Listed here are 7 crystals that contain iron with their volume per atom and net spin moment per atom. These are calculated values, obtained with PBEsol in VASP, not measurements.

```
crystal	structure	volume per atom (Å³)	net moment per atom (μB)
Mg3FeO4	Pm-3m	9.418	0.49
FeCo3	P-6m2	10.503	1.72
FeNiAs	P-62m	11.916	0.45
ScFeO3	P4mm	11.967	0.94
MnFe3Ni2Pt2	Amm2	12.368	1.70
Fe3Pd2	I4/mmm	12.868	1.73
LaFeAsO	P4/nmm	16.680	0.00
```

In this table the volume per atom and the net spin moment per atom show no clear relation to each other. Of the crystals listed, Fe3Pd2 has the largest net spin moment per atom, at 1.73 μB, and LaFeAsO has the smallest net spin moment per atom, at 0.00 μB. For the 3 crystals that contain oxygen, the mean net spin moment per atom comes to 0.48 μB. The remaining crystals give a mean of 1.40 μB.